# Band gap, ionisation energy and electron affinity in films that contain calcium

For 10 films that contain calcium I give here the band gap, ionisation energy and electron affinity. The values come from my own calculations with HSE06@PBE, run in GPAW. Before these calculations I relaxed the crystal structures with a different method, PBEsol.

```
crystal         crystal structure                     film  band gap (eV)  ionisation energy (eV)  electron affinity (eV)
SrCaSn(010)                  Pnma                   10.3 Å            0.6                    3.08                    2.52
Ca4SbPO(100)                 I4mm                    9.1 Å            0.7                    2.87                    2.16
Ca3AsN(001)                  Pnma                    6.6 Å            1.1                    2.63                    1.49
CaLiP(10-10)                P-62m                    6.0 Å            1.3                    3.44                    2.14
Ca2SbCl(11-20)               P3m1                    6.9 Å            1.6                    4.18                    2.53
Ca2BrN(11-20)                R-3m                    3.7 Å            2.0                    3.63                    1.67
BaCa2S3(11-20)              P-3m1                    6.2 Å            2.5                    4.52                    1.98
Ba3Ca2S5(110)                   –  11 Å, Ca at the surface            2.5                    5.21                    2.67
Rb2CaH4(001)               I4/mmm                   14.6 Å            4.2                    4.79                    0.63
CaCl2(311)               fluorite                   10.0 Å            6.6                    8.97                    2.35
```

I see a general tendency for the band gap to be larger in crystals whose ionisation energy is higher. Compare SrCaSn(010) and Ca3AsN(001). Although the ionisation energy of SrCaSn(010) (3.08 eV) is higher than that of Ca3AsN(001) (2.63 eV), the band gap of SrCaSn(010) (0.6 eV) is smaller than that of Ca3AsN(001) (1.1 eV). Of the crystals listed, CaCl2(311) has the largest band gap, 6.6 eV, and SrCaSn(010) the smallest, 0.6 eV.